## Table of maximum atomic spin moment, defect formation energy and outward shift of the neighbours for point defects in crystals that contain titanium

For 13 point defects in crystals that contain titanium, the maximum atomic spin moment, defect formation energy and outward shift of the neighbours were calculated with PBEsol using the unnamed plane-wave code, and the results are given below.

| crystal | crystal structure | defect | max. spin moment of an atom (μB) | defect formation energy (eV) | mean outward shift of neighbours (Å) |
|---|---|---|---|---|---|
| HfTiO4 | Pc | Hf vacancy, cell of 23 atoms | 0.517 | 16.42 | 0.2 |
| BaSrTi2O6 | R3m | Ti vacancy (site 1 of 2), cell of 29 atoms | 0.554 | 15.06 | 0.2 |
| ZrTi2Pb3O9 | Pmm2 | Ti vacancy, cell of 29 atoms | 0.770 | 13.71 | 0.2 |
| TiSiN2O | Cc | Ti vacancy, cell of 39 atoms | 0.603 | 13.13 | 0.2 |
| K2TiF6 | P-3m1 | K vacancy, cell of 26 atoms | 0.091 | 7.03 | 0.1 |
| Hf2TiVO8 | Pm | O vacancy (site 1 of 8), cell of 23 atoms | 0.722 | 5.67 | 0.0 |
| SrTiGeO5 | P2_1/c | O vacancy (site 4 of 5), cell of 31 atoms | 0.368 | 5.62 | 0.1 |
| Ti2MnCdO6 | Pc | O vacancy (site 3 of 6), cell of 39 atoms | 3.928 | 4.96 | 0.0 |
| ZrTi3O8 | P2/m | O vacancy (site 2 of 4), cell of 47 atoms | 0.174 | 4.72 | 0.3 |
| Ba2TiRuO6 | P4/mmm | O vacancy (next to 2 Ru), cell of 29 atoms | 0.305 | 3.83 | 0.0 |
| HfTiCo2Sb2 | R3m | Hf-on-Sb antisite (4-fold site), cell of 24 atoms | 0.086 | 3.07 | 0.0 |
| TiVO4 | P-42_1m | V-on-Ti antisite, cell of 24 atoms | 0.840 | 1.94 | 0.0 |
| TiTa2NbCo8 | P3m1 | Nb-on-Ta antisite (next to 12 Co, 1 Nb and 3 Ti), cell of 36 atoms | 0.622 | 0.18 | 0.0 |

Within this table, the outward shift of the neighbours does not follow the maximum atomic spin moment in any clear way. The O vacancy in Ti2MnCdO6 has the largest maximum atomic spin moment, 3.928 μB, while the Hf-on-Sb antisite in HfTiCo2Sb2 has the smallest, 0.086 μB. Defect energies are for neutral defects, with atoms exchanged with the pure elements.